Band gaps of selected crystals of space group I-42m

For 7 crystals of space group I-42m I calculated band gaps with PBEsol. The runs were done in FLEUR MaX-R8.1, and the results are in the table. Structures were not relaxed at this level but taken from an r2SCAN relaxation. The average atomic mass column is taken from the chemical formula, not computed.

```
crystal,band gap (eV),mean atomic mass (u)
Zn2AlAgTe4,0.984,97
Al2CuAgTe4,0.537,92
Zn2AlCuTe4,1.047,91
SrCaZr2O6,3.738,41
Zn2AlAuTe4,0.658,108
CdCu2GeTe4,0.000,103
In4GeBi2Te,0.000,135
```

- In the series Zn2AlCuTe4 1.047 eV, Zn2AlAgTe4 0.984 eV, Zn2AlAuTe4 0.658 eV, only one element changes, down a group, and band gap decreases each time.
- There is an inverse tendency between band gap and mean atomic mass. Where the band gap is larger, the mean atomic mass is mostly lower.
- Zn2AlAgTe4 goes against this: its band gap is larger than that of Al2CuAgTe4 (0.984 eV against 0.537 eV), yet its mean atomic mass is higher (97 u against 92 u).